Computed electronic permittivity and minimum direct gap across crystals of space group P3m1 that contain nitrogen

Calculated with r2SCAN in the unnamed plane-wave code, the electronic permittivity and minimum direct gap of 8 crystals of space group P3m1 that contain nitrogen are collected in the table below. Before these calculations, all structures had been relaxed with PBEsol. The mean atomic mass is not a calculated result but follows from the formula.

```
crystal     mean atomic mass (u)  electronic relative permittivity  minimum direct gap (eV)
AlB2N3                     15.10                               4.6                     5.44
GaAlN2                     31.18                               4.8                     3.21
ScAl2Ga3N6                 32.68                               5.2                     3.12
ScAlGaN3                   30.61                               5.5                     3.06
YAlGaN3                    37.94                               5.9                     2.25
ScB2N3                     18.10                               6.9                     1.69
YGaN2                      46.66                               6.6                     1.53
ScGa2InN4                  44.41                               6.1                     1.51
```

The largest minimum direct gap in the table belongs to AlB2N3, at 5.44 eV, and the smallest to ScGa2InN4, at 1.51 eV. Where the electronic permittivity is higher, the minimum direct gap is usually smaller.

The tendency fails for ScB2N3 and ScGa2InN4. Although ScB2N3 has the higher electronic permittivity, 6.9 against 6.1, its minimum direct gap of 1.69 eV is larger than the 1.51 eV of ScGa2InN4. Of the crystals listed, 5 contain aluminium. Their mean minimum direct gap is 3.42 eV, while that of the others is 1.58 eV.